We calculated the volume per atom, density and formation energy of 12 crystals of two elements with PBEsol, using Quantum ESPRESSO, and collect the results here. The mean atomic mass is included for reference and follows from the formula, not from any calculation.

```
crystal,structure,volume per atom (Å³),density (g/cm³),mean atomic mass (u),formation energy (eV/atom)
Fe15Co,Pm-3m,10.943,8.503,56,-0.0041
TiPd3,I4/mmm,14.563,10.465,92,-0.6364
VS2,Pnnm,15.514,4.105,38,-0.8921
SrH2,fluorite,16.208,3.061,30,-0.5660
Al12W,Im-3,16.439,3.944,39,-0.0774
Si5C,P3m1,16.537,2.551,25,0.2669
Ta2Rh,I4/mcm,16.696,15.409,155,-0.3029
Au5As,R32,17.220,17.032,177,0.0959
HfTi3,P-6m2,18.042,7.411,81,0.0407
ScCd,CsCl type,21.183,6.168,79,-0.3325
TiSb,NiAs type,21.305,6.611,85,-0.5121
InSb,rock salt,27.524,7.136,118,0.0068
```

- In this table, Au5As has the highest density, at 17.032 g/cm³, and Si5C the lowest, at 2.551 g/cm³.
- Crystals with a higher mean atomic mass mostly have a higher density as well, though the trend is not strict.
- Compare TiSb and Fe15Co. The mean atomic mass is higher for TiSb (85 u against 56 u), but the density of TiSb is lower (6.611 g/cm³ against 8.503 g/cm³), contrary to the trend.
- Why is TiSb less dense than Fe15Co when its atoms are heavier? They take up more room, 21.305 Å³ per atom against 10.943 Å³, and that explains it.